Crystals that contain selenium and their calculated formation energy, volume per atom and density

The table below lists the formation energy, volume per atom and density of 8 crystals that contain selenium, as calculated with LDA in VASP 6.6.1.

| crystal | formation energy (eV/atom) | volume per atom (Å³) | density (g/cm³) |
|---|---|---|---|
| BiPTe2Se (R3m) | -0.06 | 26.55 | 7.2 |
| SiGeSn2Se8 (Cmm2) | -0.06 | 24.20 | 5.5 |
| InSbSe2 (I4/mcm) | -0.09 | 24.87 | 6.6 |
| Al2Ag2TeSe3 (C2) | -0.50 | 24.76 | 5.3 |
| Mg4As2Se (P4/mmm) | -0.53 | 21.99 | 3.5 |
| TeSeO6 (P6/mmm) | -0.74 | 13.27 | 4.7 |
| Mo2SeS3 (Cm) | -1.00 | 17.57 | 5.8 |
| HfWSeS3 (P3m1) | -1.11 | 19.35 | 7.7 |

A higher formation energy is generally accompanied by a larger volume per atom in this table. One exception is TeSeO6. Its formation energy of -0.74 eV/atom exceeds the -1.11 eV/atom of HfWSeS3, while its volume per atom, at 13.27 Å³, is smaller than that of HfWSeS3, at 19.35 Å³. The volume per atom ranges from 13.27 Å³ for TeSeO6 to 26.55 Å³ for BiPTe2Se.